Density and lattice parameter a in crystals of space group P-43m that contain antimony

This table reports calculated density and lattice parameter a for 11 crystals of space group P-43m that contain antimony. The calculations used WC in SIESTA 5.4.2. Unlike the other quantities, the mean atomic mass is obtained from the formula rather than from the calculations.

```
crystal    density (g/cm³)  a (Å)  mean atomic mass (u)
Mg3SbAsP4             3.00  6.019                    44
Al3GaSb4              4.48  6.182                    80
GaIn3Sb4              5.56  6.457                   113
In4Sb3As              5.57  6.450                   112
Al3InSb4              4.59  6.276                    85
Al4Sb3P               3.85  6.012                    63
AlIn3Sb4              5.30  6.457                   107
Mg3Sb2P4              3.16  6.141                    49
Ga3InSb4              5.49  6.259                   101
Ga4Sb3P               5.22  5.988                    84
In4SbAs3              5.52  6.236                   101
```

In most cases, the density is higher where the mean atomic mass is higher. Comparing AlIn3Sb4 with In4SbAs3 gives a counterexample. The mean atomic mass of AlIn3Sb4 (107 u) exceeds that of In4SbAs3 (101 u), while the density of AlIn3Sb4 (5.30 g/cm³) is lower than that of In4SbAs3 (5.52 g/cm³).

The volume per atom is 33.6 Å³ for AlIn3Sb4 and 30.3 Å³ for In4SbAs3. This difference outweighs the heavier atoms of AlIn3Sb4, which is why AlIn3Sb4 is the less dense crystal. The mean density is 3.81 g/cm³ among the 4 crystals that contain phosphorus and 5.22 g/cm³ among the remainder. The density ranges from 3.00 g/cm³ for Mg3SbAsP4 to 5.57 g/cm³ for In4Sb3As.